# Formation energy, density and volume per atom of crystals of space group Pm

We report the formation energy, density and volume per atom of 12 crystals of space group Pm. The values were obtained from PBEsol calculations in VASP. The mean atomic mass in the table is not a result of the calculations. It follows directly from the chemical formula.

| crystal | mean atomic mass (u) | formation energy (eV/atom) | density (g/cm³) | volume per atom (Å³) |
|---|---|---|---|---|
| LiSc2NbO6 | 29 | −3.04 | 3.507 | 13.5 |
| LiScNbBiO6 | 45 | −2.50 | 5.614 | 13.3 |
| AlGa2InO6 | 38 | −2.10 | 5.658 | 11.1 |
| TiCdH2O4 | 28 | −1.88 | 4.976 | 9.4 |
| Mg2GeSn5O8 | 53 | −1.61 | 5.881 | 14.9 |
| Sc2GaAsN4 | 36 | −0.89 | 4.596 | 13.1 |
| Al4CoNiPt2 | 77 | −0.78 | 9.726 | 13.1 |
| Na3LiScNbN4 | 27 | −0.73 | 2.916 | 15.4 |
| Mg3Ni4Si3 | 39 | −0.43 | 4.653 | 14.0 |
| Ga2In2SbAs3 | 89 | −0.19 | 5.527 | 26.9 |
| AlGa2InBi2As2 | 106 | −0.07 | 6.214 | 28.4 |
| Si6GeSn4C | 61 | 0.25 | 4.586 | 22.0 |

In most cases, the crystals with the larger volume per atom also have the higher formation energy. A departure from this pattern appears for LiSc2NbO6 and TiCdH2O4. The volume per atom is larger for LiSc2NbO6 (13.5 Å³) than for TiCdH2O4 (9.4 Å³), yet the formation energy is lower for LiSc2NbO6 (−3.04 eV/atom) than for TiCdH2O4 (−1.88 eV/atom). A further exception is found for Mg2GeSn5O8 relative to Al4CoNiPt2. Its volume per atom of 14.9 Å³ is larger than the value of 13.1 Å³ for Al4CoNiPt2. Its formation energy, however, is lower, at −1.61 eV/atom compared with −0.78 eV/atom. Despite a similar volume per atom, 13.3 Å³ for LiScNbBiO6 and 13.1 Å³ for Al4CoNiPt2, the two crystals differ clearly in formation energy: −2.50 eV/atom against −0.78 eV/atom. Of all crystals listed, Si6GeSn4C has the highest formation energy (0.25 eV/atom), while LiSc2NbO6 has the lowest formation energy (−3.04 eV/atom).